Here are 7 films that contain niobium. For each I give the mean nearest-neighbour distance and surface energy as I calculated them at the PET-MAD-S 1.6 level with UPET 0.3.1.

```
crystal           crystal structure    film  mean nearest-neighbour distance (Å)  surface energy (J/m²)
NbWO4(100)                     Cmmm  13.9 Å                                 1.97                   1.83
LiNbO3(11-20)                   R3c   7.7 Å                                 1.87                   1.30
Hf2TaNbC4(110)               P4/mmm  11.4 Å                                 2.20                   1.62
Nb8Au(100)                   I4/mmm   9.7 Å                                 2.73                   2.84
TiNbSi2(100)                   Immm   5.4 Å                                 2.59                   1.96
Ta2Nb2Mo2C3(001)               C2/m   7.0 Å                                 2.12                   2.44
Nb2AsP(010)                    Imm2   3.4 Å                                 2.45                   1.96
```

I get the largest mean nearest-neighbour distance for Nb8Au(100) (2.73 Å) and the smallest mean nearest-neighbour distance for LiNbO3(11-20) (1.87 Å). Where the surface energy is higher, the mean nearest-neighbour distance is mostly larger as well. I'd point out Ta2Nb2Mo2C3(001) and TiNbSi2(100) as a counterexample. Ta2Nb2Mo2C3(001) has a surface energy of 2.44 J/m² and TiNbSi2(100) one of 1.96 J/m², while their mean nearest-neighbour distances are 2.12 Å and 2.59 Å, so the mean nearest-neighbour distance of Ta2Nb2Mo2C3(001) is smaller.